Calculated density and volume per atom of crystals of space group Im-3m

The density and volume per atom shown here for 15 crystals of space group Im-3m are calculated values. VASP was used, with PBE as the method. Mean atomic masses are taken from the formulas and are not results of the calculations.

| crystal | density (g/cm³) | volume per atom (Å³) | mean atomic mass (u) |
|---|---|---|---|
| AlH4 | 1.4 | 7.11 | 6.2 |
| SiC4 | 3.0 | 8.39 | 15.2 |
| SiS3 | 3.0 | 17.22 | 31.1 |
| PdC3 | 6.7 | 8.83 | 35.6 |
| Mg4CdS3 | 3.3 | 19.10 | 38.2 |
| Ti4B | 4.3 | 15.80 | 40.5 |
| Ti4Al | 3.6 | 20.41 | 43.7 |
| Na3Sb | 2.6 | 30.56 | 47.7 |
| Ti4Ga | 4.3 | 20.01 | 52.2 |
| BiO4 | 6.8 | 13.39 | 54.6 |
| Na4Bi | 2.5 | 40.73 | 60.2 |
| Ti5Re3 | 10.7 | 15.49 | 99.7 |
| Cd4W | 7.7 | 27.25 | 126.7 |
| La | 5.8 | 40.10 | 138.9 |
| Hf4Si | 10.4 | 23.66 | 148.4 |

For Na4Bi, a volume per atom of 40.73 Å³ is calculated, which is the largest in the table. The smallest volume per atom is that of AlH4, 7.11 Å³. When the crystals are compared by volume per atom, those with the larger values are mostly found to have a higher mean atomic mass too.

Ti4Al and Ti5Re3 go against this. Although the volume per atom of Ti4Al (20.41 Å³) is larger than that of Ti5Re3 (15.49 Å³), a lower mean atomic mass is obtained for Ti4Al: 43.7 u against 99.7 u. A further exception is seen for Mg4CdS3 and BiO4, where Mg4CdS3 has the larger volume per atom (19.10 Å³ vs. 13.39 Å³) while its mean atomic mass, 38.2 u, is lower than that of BiO4, 54.6 u. When one element is replaced by the next one down its group, the volume per atom does not change in one direction throughout: Ti4B 15.80 Å³, Ti4Al 20.41 Å³, Ti4Ga 20.01 Å³. A nearly equal volume per atom (40.73 Å³ and 40.10 Å³) does not imply a similar mean atomic mass, as is seen for Na4Bi and La, with 60.2 u and 138.9 u.